# Crystals that contain titanium: density, volume per atom and density of states near the Fermi level

The following table covers 12 crystals that contain titanium and gives their density, volume per atom and density of states near the Fermi level as calculated with LDA in CP2K. The mean atomic mass column reflects the formula of each crystal, not a computed value.

| crystal | structure | mean atomic mass (u) | density (g/cm³) | volume per atom (Å³) | DOS within 0.2 eV of the Fermi level (states/eV per atom) |
|---|---|---|---|---|---|
| TiC | P6_3/mmc | 29.94 | 4.321 | 11.51 | 0.125 |
| TiAl6Ni | C2/m | 33.56 | 3.920 | 14.22 | 0.390 |
| Ti2AlC | P6_3/mmc | 33.68 | 4.226 | 13.24 | 0.328 |
| Ti2VSi3 | Amm2 | 38.49 | 4.795 | 13.33 | 0.640 |
| Ti2GeC | P6_3/mmc | 45.09 | 5.909 | 12.67 | 0.381 |
| TiSnC2 | R-3m | 47.65 | 7.064 | 11.20 | 0.199 |
| ZrTi2MoSi4 | Pm | 49.41 | 5.601 | 14.65 | 0.525 |
| ZrTiN | Pmn2_1 | 51.03 | 6.246 | 13.57 | 0.508 |
| Ti2SnC | P6_3/mmc | 56.61 | 6.647 | 14.14 | 0.431 |
| TiGe2 | Fddd | 64.38 | 7.061 | 15.14 | 0.342 |
| TiMoSnC | Pmm2 | 68.63 | 6.748 | 16.89 | 1.066 |
| TiTeSe | P-3m1 | 84.81 | 5.965 | 23.61 | 0.505 |

In general, where the mean atomic mass is higher, the density is higher too. One exception is TiTeSe compared with TiSnC2. Its mean atomic mass is higher (84.81 u against 47.65 u), while its density is lower (5.965 g/cm³ against 7.064 g/cm³). The larger volume per atom of TiTeSe explains why it is less dense than TiSnC2 despite its heavier atoms. Each atom of TiTeSe occupies 23.61 Å³, compared with 11.20 Å³ in TiSnC2, and density is mean atomic mass divided by volume per atom. Crystals that contain tin, 3 in all, average 6.820 g/cm³ in density, against 5.338 g/cm³ for the remainder.